Calculations with PBE, run in VASP, provide the maximum atomic spin moment, formation energy and volume per atom of the 9 crystals of space group Fm-3m that contain carbon in the table below.

| crystal | max. spin moment of an atom (μB) | formation energy (eV/atom) | volume per atom (Å³) |
|---|---|---|---|
| V2Co21C6 | 1.6 | 0.01 | 9.40 |
| Be3Fe20C6 | 2.0 | 0.03 | 9.53 |
| Ti2Ni21C6 | 0.0 | -0.01 | 9.64 |
| Fe12Ni11C6 | 2.0 | 0.11 | 9.66 |
| Cr12Fe11C6 | 2.3 | 0.01 | 9.76 |
| Hf2Co21C6 | 1.6 | -0.04 | 9.80 |
| Mn8Ga2Co13C6 | 1.8 | 0.05 | 9.87 |
| K2Fe21C6 | 2.5 | 0.42 | 10.68 |
| La6Mn23C | 2.8 | 0.29 | 15.35 |

As a rule, the formation energy is higher where the maximum atomic spin moment is larger. Compare Cr12Fe11C6 with Mn8Ga2Co13C6: the maximum atomic spin moment is 2.3 μB for Cr12Fe11C6 and 1.8 μB for Mn8Ga2Co13C6, while the formation energy is 0.01 eV/atom and 0.05 eV/atom. So the crystal with the larger maximum atomic spin moment here has the lower formation energy.